## Computed band gaps for crystals with the fluorite structure

We calculated the band gaps of 7 crystals with the fluorite structure. The method was LDA. The calculations ran in ABINIT. The crystal structures were relaxed beforehand with PBE. The column with the mean atomic mass needs no calculation. The formula determines it.

```
crystal  mean atomic mass (u)  band gap (eV)
SiO2                       20          1.844
ZrO2                       41          3.210
HfO2                       70          3.626
TiO2                       27          1.038
ZrSe2                      83          0.000
SnO2                       50          0.000
CdF2                       50          2.620
```

In this table the band gap and the mean atomic mass show no clear relation.